Crystals of space group P-62m that contain silicon: lattice parameter a, minimum optical phonon frequency, maximum zone-centre phonon frequency without LO shift and density

Below you will find 10 crystals of space group P-62m that contain silicon, each with its lattice parameter a, minimum optical phonon frequency, maximum zone-centre phonon frequency without LO shift and density as calculated in SevenNet 0.13.0 with SevenNet-0.

```
crystal,a (Å),min. optical phonon at Γ (cm⁻¹),"max. phonon at Γ, no LO shift (cm⁻¹)",density (g/cm³)
Zr3Co3Si2Ge,6.3311,98.54,322,7.0
HfRhSi,6.6220,68.30,338,10.8
Ag6Si2B,7.7733,17.39,356,7.9
Ti3Co3Si2Ge,6.0439,107.38,361,6.2
TiCoSi,6.0415,106.20,396,5.7
TiMoSi,7.0117,100.16,396,6.3
LiCuSi,6.0390,84.92,413,3.9
V10Si3Sn3,7.3865,56.22,423,6.5
Au6Si2B,8.0035,-64.66,425,13.2
Ru6Si2B,6.7611,31.29,530,9.9
```

Au6Si2B has the largest lattice parameter a in the table, at 8.0035 Å. The smallest lattice parameter a belongs to LiCuSi, at 6.0390 Å. On the whole, the minimum optical phonon frequency goes down as the lattice parameter a goes up: where the lattice parameter a is larger, the minimum optical phonon frequency is mostly lower. An example that does not fit is Ti3Co3Si2Ge, whose lattice parameter a of 6.0439 Å is larger than the 6.0390 Å of LiCuSi, while its minimum optical phonon frequency, at 107.38 cm⁻¹, is higher than the 84.92 cm⁻¹ of LiCuSi. Averaged over the 3 crystals that contain boron, the lattice parameter a is 7.5126 Å. For the remaining crystals the mean is 6.4965 Å.

When you read the phonon frequencies below, look out for negative values. They stand for imaginary frequencies, and they tell us that the structure is not stable as it is.